## Calculated density and band gap of crystals of three elements

What follows is a table of 11 crystals of three elements with their density and band gap, each value calculated with HSE06+D3 in VASP 6.6.1.

```
crystal          density (g/cm³)  band gap (eV)
P4Se3S3 (P2_1)             2.975            3.0
V2Pd3S8 (P-3m1)            3.701            2.1
SiSeS (P2/m)               3.845            1.3
Ga2SeS (Cm)                4.209            2.1
MgAsSe3 (R-3)              4.416            2.5
ZrSeS (P1)                 4.538            1.4
Al3GaTe10 (P1)             5.144            1.2
AlGa3Te10 (P1)             5.489            1.0
SiBiTe3 (R-3)              6.109            1.3
PdPt3S8 (R-3m)             6.667            1.1
Bi2Se2S (R-3m)             7.191            0.9
```

The band gap tends to move opposite to the density, in the sense that crystals whose density is higher mostly have a smaller band gap. MgAsSe3 and SiSeS go against the trend. With a density of 4.416 g/cm³, MgAsSe3 lies above SiSeS at 3.845 g/cm³, while its band gap is larger, at 2.5 eV against 1.3 eV. The mean band gap is 1.2 eV for the 3 crystals that contain tellurium and 1.8 eV for all the others. The largest band gap belongs to P4Se3S3 and the smallest band gap belongs to Bi2Se2S, with values of 3.0 eV and 0.9 eV.